This entry recorded the mean nearest-neighbour distance and minimum direct gap of 17 films that contain mercury. All values were calculated at the PBEsol level with the unnamed code.

| crystal | crystal structure | film | mean nearest-neighbour distance (Å) | minimum direct gap (eV) |
|---|---|---|---|---|
| HgTe(110) | zinc blende | 14.0 Å | 2.77 | 0.28 |
| MgHgTe2(110) | I-42d | 9.1 Å | 2.75 | 1.48 |
| Cd4HgTe5(100) | I-4 | 10.3 Å | 2.72 | 1.01 |
| CdHg4Te4Se(11-20) | R3m | 9.1 Å | 2.71 | 0.71 |
| Cd4HgTe4Se(100) | Imm2 | 6.8 Å | 2.71 | 1.31 |
| MgZn2Hg2Te5(100) | I-4m2 | 8.9 Å | 2.67 | 1.03 |
| Hg2TeSe(11-20) | P3m1 | 8.9 Å | 2.65 | 0.76 |
| ZnCdHg4Se6(010) | Cm | 12.8 Å | 2.54 | 0.51 |
| ZnHg3Te2Se2(010) | Cm | 4.4 Å | 2.54 | 1.41 |
| Hg3SeS2(010) | Cm | 6.3 Å | 2.51 | 0.82 |
| InHgPSe(11-20) | R3m | 8.4 Å | 2.51 | 0.98 |
| CdHg4S5(11-20) | R3m | 4.1 Å | 2.45 | 1.33 |
| Ag2HgGeSe4(100) | I-42m | 8.8 Å | 2.44 | 0.60 |
| ZnCd2Hg2S5(010) | Cm | 8.1 Å | 2.40 | 1.30 |
| ZnHgSeS(11-20) | R3m | 16.3 Å | 2.38 | 0.76 |
| AlAgHg2S4(100) | I-42m | 8.6 Å | 2.31 | 1.64 |
| HgP4(010) | P2_1/c | 10.4 Å | 2.26 | 0.49 |

Of the crystals listed, AlAgHg2S4(100) had the largest minimum direct gap, 1.64 eV, and HgTe(110) had the smallest minimum direct gap, 0.28 eV. The minimum direct gap and the mean nearest-neighbour distance showed no evident connection among these crystals.